### Calculated minimum direct gaps for crystals that contain magnesium

The following 11 crystals that contain magnesium were calculated with mBJ. The program was VASP. The table shows their minimum direct gaps. The structures used here come from an earlier relaxation with PBEsol. The mean atomic mass in the table was not computed. It is fixed by the chemical formula.

| crystal | minimum direct gap (eV) | mean atomic mass (u) |
|---|---|---|
| MgCd2Te3 (P3m1) | 2.126 | 105.3 |
| MgTe3 (P-42_1m) | 1.169 | 101.8 |
| MgCdSn2As4 (I-4) | 0.848 | 84.2 |
| MgGeAs2 (Pna2_1) | 1.605 | 61.7 |
| LuYMgO4 (I4mm) | 5.049 | 50.3 |
| MgHgAs2O7 (C2) | 3.522 | 44.2 |
| Mg2GeSnO4 (Cm) | 2.555 | 38.0 |
| MgSc2ZrO6 (P2_1/c) | 5.062 | 30.1 |
| Mg2SiS4 (spinel) | 2.203 | 29.3 |
| Mg5ZnO6 (Cmmm) | 6.059 | 23.6 |
| MgSiO3 (R-3) | 8.111 | 20.1 |

An inverse trend is visible. Crystals with a higher mean atomic mass mostly show a smaller minimum direct gap. LuYMgO4 is an exception. Its mean atomic mass is higher than that of Mg2SiS4 (50.3 u against 29.3 u). Yet its minimum direct gap, 5.049 eV, is larger than that of Mg2SiS4, 2.203 eV. On average, the minimum direct gap is 5.060 eV for the 6 crystals that contain oxygen, and 1.590 eV for the rest.